Calculated values of band gap, mean nearest-neighbour distance and electron affinity for films that contain sulfur

I computed the band gap, mean nearest-neighbour distance and electron affinity of 19 films that contain sulfur at the PBEsol level with GPAW 26.7.0, and the table below summarizes the values.

```
crystal	crystal structure	film	band gap (eV)	mean nearest-neighbour distance (Å)	electron affinity (eV)
PdS2(010)	Pbca	5.6 Å	0.65	2.16	4.9
Si2P2S(010)	Cmc2_1	6.3 Å	0.78	2.21	4.2
LiGaS2(100)	Pna2_1	9.8 Å	2.46	2.26	3.6
AlGaS3(010)	Cm	7.2 Å	1.40	2.27	4.2
TiCu4S4(001)	I-42m	15.7 Å	0.92	2.28	4.7
AlInS3(11-20)	R3c	6.3 Å	1.24	2.34	4.9
BaMoS4(001)	I4_1/a	16.2 Å	1.05	2.35	4.7
RhSbS(001)	P2_13	6.0 Å	0.30	2.37	4.5
Na3LiS4(11-20)	P-6m2	4.3 Å	1.62	2.38	2.3
HfSnS4(110)	Imma	7.7 Å	0.90	2.44	5.3
ZnCd4Se3S2(100)	Imm2	6.2 Å	1.66	2.45	4.1
InBiS3(010)	P2_1/m	3.9 Å	2.09	2.48	3.8
AlTlSeS(11-20)	R3m	3.7 Å	1.71	2.53	4.1
MgS(001)	rock salt	10.4 Å	2.90	2.55	2.7
Cd2TeS(11-20)	–	8 Å, Te at the surface	1.85	2.56	3.8
KBiS2(11-20)	R-3m	10.2 Å	1.16	2.80	3.2
Rb2K3Bi5S10(11-20)	–	10 Å, Rb at the surface	1.19	2.81	3.0
SrS(001)	rock salt	14.9 Å	2.35	2.96	2.2
BaS(110)	rock salt	9.1 Å	2.04	3.01	1.9
```

There is a general tendency for the band gap to be smaller when the electron affinity is larger. The tendency does not hold for AlInS3(11-20) and Si2P2S(010). The electron affinity of AlInS3(11-20) is larger (4.9 eV, against 4.2 eV for Si2P2S(010)). Its band gap is larger (1.24 eV, against 0.78 eV). MgS(001) has the largest band gap in the table, at 2.90 eV, while the smallest band gap, 0.30 eV, belongs to RhSbS(001).